We calculated degree of spin polarisation near the Fermi level, maximum atomic spin moment, lattice parameter b and lattice parameter a for 6 crystals of space group Pm. All values come from r2SCAN calculations carried out in VASP. The calculations describe the crystals as given, but they cannot show whether each one can be made, and some have so far existed only on paper.

| crystal | degree of spin polarisation (%) | max. spin moment of an atom (μB) | b (Å) | a (Å) |
|---|---|---|---|---|
| Al2Co3Ni2Cu3 | 51.1 | 2.0 | 2.54 | 4.584 |
| Al2Ni2Cu3Pt3 | 27.6 | 0.8 | 2.77 | 4.593 |
| Fe3CoB4 | 28.5 | 2.1 | 2.94 | 3.986 |
| FeCo2NiB4 | 6.6 | 1.6 | 3.00 | 3.912 |
| MgCdCo2O4 | 92.0 | 2.6 | 3.32 | 5.331 |
| MgCdCu2O4 | 99.8 | 0.7 | 3.42 | 5.205 |

The highest degree of spin polarisation near the Fermi level in the table belongs to MgCdCu2O4 (99.8 %), the lowest to FeCo2NiB4 (6.6 %). There is a general tendency for a higher degree of spin polarisation near the Fermi level to go with a larger lattice parameter a. The tendency does not hold for Al2Co3Ni2Cu3 and Al2Ni2Cu3Pt3. Although the degree of spin polarisation near the Fermi level of Al2Co3Ni2Cu3 is higher (51.1 % compared with 27.6 %), its lattice parameter a of 4.584 Å is smaller than the 4.593 Å of Al2Ni2Cu3Pt3.